The numbers below are calculated, not measured. They give basal-plane lattice thermal conductivity at 300 K and mean nearest-neighbour distance for 6 crystals that contain potassium, from PET-MAD-S 1.6 runs in UPET.

\begin{tabular}{lrrr}
\hline
crystal & structure & basal-plane lattice thermal conductivity at 300 K (W/(m K)) & mean nearest-neighbour distance (Å) \\
\hline
KBiS2 & R-3m & 2.1 & 2.9444 \\
KLaTe2 & R-3m & 2.9 & 3.3245 \\
KMgBi & P4/nmm & 3.9 & 3.2197 \\
KLiSe & P4/nmm & 4.3 & 2.8707 \\
KAs4IO6 & P6/mmm & 5.2 & 2.0741 \\
KYO2 & R-3m & 9.5 & 2.4301 \\
\hline
\end{tabular}

There is a rough inverse trend. A higher basal-plane lattice thermal conductivity at 300 K mostly comes with a smaller mean nearest-neighbour distance. KBiS2 and KLaTe2 are a counterexample. With 2.9 W/(m K) against 2.1 W/(m K), KLaTe2 has the higher basal-plane lattice thermal conductivity at 300 K. But its mean nearest-neighbour distance is larger: 3.3245 Å, against 2.9444 Å for KBiS2. KLaTe2 has the largest mean nearest-neighbour distance, at 3.3245 Å. KAs4IO6 has the smallest, at 2.0741 Å.